Density and volume per atom for a set of crystals that contain titanium

We consider here 11 crystals that contain titanium, whose density and volume per atom were computed with CHGNet 0.3.0 in the chgnet package and are listed in the table that follows. Unlike the other columns, the mean atomic mass is fixed by the formula alone and was not calculated.

```
crystal     structure  density (g/cm³)  mean atomic mass (u)  volume per atom (Å³)
ZrTiN2         P4/mmm            6.267                    42                 11.07
MgTi2NiO6          R3            4.368                    27                 10.44
TiCo        CsCl type            6.691                    53                 13.25
BaTiO3            R3m            5.712                    47                 13.56
MgTi2O4        spinel            3.948                    26                 11.06
TiPbN2         P4/nmm            7.965                    71                 14.75
ZrTi4N5          I4/m            5.766                    35                 10.16
HfTiO4          P-4m2            7.411                    48                 10.84
TiB2           P6/mmm            4.496                    23                  8.56
Hf3TiO8          Immm            8.062                    59                 12.21
NaLaTiTaO6      F-43m            6.447                    49                 12.54
```

Taken as a whole, the table shows the mean atomic mass increasing with the volume per atom, albeit not in every case. The tendency does not hold for BaTiO3 and Hf3TiO8. Although the volume per atom of BaTiO3 is larger (13.56 Å³ as against 12.21 Å³), its mean atomic mass of 47 u is lower than the 59 u of Hf3TiO8. The extremes of volume per atom are found in TiPbN2 (14.75 Å³) and TiB2 (8.56 Å³).